The table below lists the mean nearest-neighbour distance, Debye temperature and density of 9 crystals with the zinc-blende structure, calculated with PBE in ABINIT.

| crystal | mean nearest-neighbour distance (Å) | elastic Debye temperature (K) | density (g/cm³) |
|---|---|---|---|
| InN | 2.19 | 371 | 6.64 |
| CuI | 2.63 | 180 | 5.62 |
| InAs | 2.68 | 234 | 5.30 |
| GaSb | 2.69 | 245 | 5.29 |
| GaAs | 2.49 | 324 | 5.06 |
| InP | 2.58 | 290 | 4.56 |
| AlSb | 2.70 | 283 | 4.10 |
| ScN | 2.12 | 504 | 3.34 |
| BP | 1.97 | 1065 | 2.95 |

As a rule, the larger the mean nearest-neighbour distance, the lower the Debye temperature, though not without exceptions. An exception is AlSb: its mean nearest-neighbour distance is larger than that of CuI (2.70 Å against 2.63 Å), yet its Debye temperature is higher (283 K against 180 K). A series in which one element moves down its group shows the Debye temperature decreasing at every step: InN 371 K, InP 290 K, InAs 234 K. Among these crystals, CuI has the lowest Debye temperature (180 K) and BP the highest (1065 K). PBE usually gives volumes slightly larger than measured ones, so its densities come out slightly too low.